GPAW was used with WC to calculate density and mean nearest-neighbour distance. The calculations cover 9 crystals of space group P4/mmm. The table below gives the results. The column for mean atomic mass does not come from the calculations. It is derived from the formula of each crystal.

```
crystal   density (g/cm³)  mean atomic mass (u)  mean nearest-neighbour distance (Å)
BaSrF4              4.704                  50.2                                 2.55
Al2Ru               5.152                  51.7                                 2.53
AuPt               20.020                 196.0                                 2.82
Li2IBr              3.945                  55.2                                 2.84
CuAg               10.056                  85.7                                 2.69
AgAu               14.869                 152.4                                 2.87
TeSe                6.418                 103.3                                 2.87
FeAg                9.473                  81.9                                 2.68
KLaSn2O6            6.372                  51.1                                 2.18
```

The mean nearest-neighbour distance and the mean atomic mass mostly rise together. Where the mean nearest-neighbour distance is larger, the mean atomic mass is usually higher too. Compare Li2IBr with CuAg. The mean nearest-neighbour distance is 2.84 Å for Li2IBr and 2.69 Å for CuAg, so it is larger for Li2IBr. The mean atomic mass is 55.2 u for Li2IBr and 85.7 u for CuAg, which is lower for Li2IBr. AuPt and Li2IBr have nearly the same mean nearest-neighbour distance, 2.82 Å and 2.84 Å. Their mean atomic mass differs clearly, with 196.0 u for AuPt and 55.2 u for Li2IBr.